Calculations with PBEsol+D3 in GPAW provided the minimum direct gap, mean nearest-neighbour distance and effective hole mass of the 9 crystals that contain zinc listed here.

<table>
<tr><th>crystal</th><th>structure</th><th>minimum direct gap (eV)</th><th>mean nearest-neighbour distance (Å)</th><th>hole mass (mₑ)</th></tr>
<tr><td>ZnGeN2</td><td>R-3m</td><td>1.084</td><td>2.067</td><td>0.613</td></tr>
<tr><td>ZnBeSi2As4</td><td>I-42m</td><td>0.602</td><td>2.274</td><td>0.189</td></tr>
<tr><td>ZnS</td><td>wurtzite</td><td>2.280</td><td>2.298</td><td>0.433</td></tr>
<tr><td>ZnS</td><td>P6_3mc</td><td>2.232</td><td>2.299</td><td>0.396</td></tr>
<tr><td>ZnAl2S4</td><td>spinel</td><td>2.373</td><td>2.323</td><td>0.585</td></tr>
<tr><td>CdZnS2</td><td>P3m1</td><td>1.390</td><td>2.351</td><td>0.394</td></tr>
<tr><td>ZnCdSe2</td><td>P3m1</td><td>0.742</td><td>2.466</td><td>0.210</td></tr>
<tr><td>ZnCdTe2</td><td>P3m1</td><td>0.842</td><td>2.650</td><td>0.202</td></tr>
<tr><td>CsZnCl3</td><td>cubic perovskite</td><td>1.679</td><td>2.674</td><td>1.203</td></tr>
</table>

The effective hole mass and the minimum direct gap tend to rise together: a larger effective hole mass usually comes with a larger minimum direct gap. The tendency fails for ZnGeN2 and ZnS (P6_3mc). Although ZnGeN2 has the larger effective hole mass, 0.613 mₑ against 0.396 mₑ, its minimum direct gap of 1.084 eV is smaller than the 2.232 eV of ZnS (P6_3mc).